A table of density, mean nearest-neighbour distance and density of states near the Fermi level for crystals that contain titanium

We calculate the density, mean nearest-neighbour distance and density of states near the Fermi level of 12 crystals that contain titanium with HSEsol, using the unnamed code, and collect the results below. A note on the mass column. No calculation is needed for it. It comes from the chemical formula alone.

```
crystal             density (g/cm³)  mean nearest-neighbour distance (Å)  DOS within 0.2 eV of the Fermi level (states/eV per atom)  mean atomic mass (u)
Ti3Sn (Cu3Au type)            6.285                               2.9045                                                       0.82                  65.6
Ti3Ir (Pm-3n)                 9.230                               2.5449                                                       0.81                  84.0
Ti3Co2Cu (P4/mmm)             6.990                               2.5416                                                       0.84                  54.2
Ti2VSi4Ge2 (C222)             5.466                               2.5286                                                       0.26                  44.9
Ti2S (P6_3/mmc)               4.616                               2.4317                                                       0.41                  42.6
Ti2AlN (P6_3/mmc)             4.483                               2.2386                                                       0.35                  34.2
TiTa2NbN4 (Pmm2)             11.333                               2.1792                                                       0.36                  69.8
TiNb2MoN4 (P3m1)              8.015                               2.1561                                                       0.29                  48.2
Ti2CN (Pnnm)                  5.317                               2.1040                                                       0.25                  30.4
Ti2C (CdI2 type)              4.655                               2.0865                                                       0.40                  35.9
TiV2MoN4 (P3m1)               7.103                               2.0566                                                       0.35                  37.7
Ti4CN2 (I-4m2)                5.175                               2.0463                                                       0.50                  33.1
```

In this set, Ti3Sn has the largest mean nearest-neighbour distance: 2.9045 Å. Ti4CN2 lies at the other end, with 2.0463 Å. The mean atomic mass and the mean nearest-neighbour distance tend to rise together in this table. A crystal with a higher mean atomic mass will most often have a larger mean nearest-neighbour distance. A few may break the pattern.

The trend does not hold for every pair. Compare TiTa2NbN4 with Ti2VSi4Ge2. The mean atomic mass of TiTa2NbN4 is 69.8 u, that of Ti2VSi4Ge2 is 44.9 u. But the mean nearest-neighbour distance of TiTa2NbN4 is smaller, at 2.1792 Å against 2.5286 Å. Look also at TiNb2MoN4 and Ti2S. Here TiNb2MoN4 has the higher mean atomic mass of the two, with 48.2 u against 42.6 u. Still, its mean nearest-neighbour distance of 2.1561 Å is smaller than the 2.4317 Å found for Ti2S.